## Crystals of space group Imma compared by Debye temperature, density and Young's modulus

Here we compare 10 crystals of space group Imma. For each one the table gives the Debye temperature, density and Young's modulus. The values come from MACE-MPA-0 calculations in MACE 0.3.16.

<table>
<tr><th>crystal</th><th>elastic Debye temperature (K)</th><th>density (g/cm³)</th><th>Young's modulus (GPa)</th></tr>
<tr><td>ScAlO3</td><td>724.2</td><td>4.091</td><td>229</td></tr>
<tr><td>MgGa2O4</td><td>615.4</td><td>5.145</td><td>218</td></tr>
<tr><td>Zr2SiN4</td><td>534.8</td><td>5.272</td><td>188</td></tr>
<tr><td>ZnCdSb2O7</td><td>506.8</td><td>6.465</td><td>206</td></tr>
<tr><td>La2HfTiO7</td><td>492.5</td><td>6.787</td><td>221</td></tr>
<tr><td>MgZnSnO4</td><td>480.1</td><td>5.478</td><td>156</td></tr>
<tr><td>TiVMn</td><td>454.1</td><td>6.119</td><td>175</td></tr>
<tr><td>NiIr</td><td>400.7</td><td>16.086</td><td>335</td></tr>
<tr><td>ZrVMn</td><td>349.4</td><td>7.083</td><td>130</td></tr>
<tr><td>HfVMn</td><td>340.3</td><td>10.351</td><td>177</td></tr>
</table>

At the top of the density scale stands NiIr, with 16.086 g/cm³. At the bottom stands ScAlO3, with 4.091 g/cm³. The Debye temperature and the density tend to move in opposite directions. A higher Debye temperature usually goes with a lower density. An exception is ZnCdSb2O7 against MgZnSnO4: ZnCdSb2O7 has the higher Debye temperature of the two (506.8 K against 480.1 K), yet its density of 6.465 g/cm³ is higher than that of MgZnSnO4 (5.478 g/cm³).